# Crystals of space group Pmmm that contain ruthenium: maximum atomic spin moment and density of states near the Fermi level

Here 6 crystals of space group Pmmm that contain ruthenium are set side by side by their maximum atomic spin moment and density of states near the Fermi level. Every value was computed with PBE using Quantum ESPRESSO.

| crystal | max. spin moment of an atom (μB) | DOS within 0.2 eV of the Fermi level (states/eV per atom) |
|---|---|---|
| CoNiRu2 | 1.2 | 1.3 |
| CoNiPtRu | 1.9 | 1.4 |
| CoNiPdRu | 2.0 | 1.2 |
| MnPd2Ru | 3.7 | 1.1 |
| CoAgRu2 | 1.2 | 1.4 |
| CoRu7 | 1.3 | 1.2 |

In most cases, the crystals with the larger maximum atomic spin moment turn out to be the ones with the lower density of states near the Fermi level. CoNiPtRu and CoNiRu2 go against the tendency: CoNiPtRu has the larger maximum atomic spin moment of the two (1.9 μB against 1.2 μB), while its density of states near the Fermi level is higher (1.4 states/eV per atom against 1.3 states/eV per atom).